This screening covers 12 sheets that contain tellurium. For each crystal, the density of states near the Fermi level and mean nearest-neighbour distance were computed at the r2SCAN level using the unnamed code.

```
crystal   DOS within 0.2 eV of the Fermi level (states/eV per atom)  mean nearest-neighbour distance (Å)
Pd2TeSe                                                        0.96                               2.5225
Ga2TeSeS                                                       0.23                               2.5417
HfWTe3S                                                        0.40                               2.6082
VWTe4                                                          0.28                               2.7153
MoTe2                                                          0.32                               2.7257
TaMo3Te8                                                       0.47                               2.7372
TiTe2                                                          0.37                               2.7752
ScTe3                                                          0.29                               2.8019
ZrSnTe4                                                        0.25                               2.9222
LaTe3                                                          0.56                               2.9625
In2SnTe4                                                       0.21                               2.9787
SrHfTe6                                                        0.34                               3.0854
```

Within this set, the density of states near the Fermi level does not follow the mean nearest-neighbour distance in any evident way.